### Computed formation energy and transverse speed of sound for a set of crystals that contain hafnium

We calculated the formation energy and transverse speed of sound of 9 crystals that contain hafnium with PBEsol, using VASP, and collect the results in the table below. The mean atomic mass is included for reference and is fixed by the formula, independent of the calculations.

| crystal | formation energy (eV/atom) | mean atomic mass (u) | transverse speed of sound (km/s) |
|---|---|---|---|
| ZrHfSeO3 (Pmm2) | -2.8424 | 66.1 | 2.08 |
| Hf4Zn3SnO12 (Im-3) | -2.6687 | 61.0 | 3.16 |
| HfSi2GeO8 (Pmmm) | -2.5920 | 36.3 | 4.66 |
| HfNF (half-Heusler) | -2.4775 | 70.5 | 2.93 |
| ZrHfN2O (I4mm) | -2.2854 | 62.7 | 2.61 |
| HfN (wurtzite) | -1.4441 | 96.2 | 1.94 |
| HfCr3N4 (Pm-3m) | -0.8601 | 48.8 | 4.48 |
| HfAlCu (half-Heusler) | -0.2569 | 89.7 | 2.78 |
| MgHfSi (P6_3/mmc) | -0.2034 | 77.0 | 2.76 |

The highest transverse speed of sound in the table belongs to HfSi2GeO8 (4.66 km/s) and the lowest transverse speed of sound to HfN (1.94 km/s). For the majority of entries, a crystal whose transverse speed of sound is higher than that of another has a lower mean atomic mass. Comparing HfAlCu and ZrHfSeO3 shows a deviation from this behaviour, since HfAlCu combines a higher transverse speed of sound (2.78 km/s against 2.08 km/s) with a mean atomic mass that is higher (89.7 u against 66.1 u).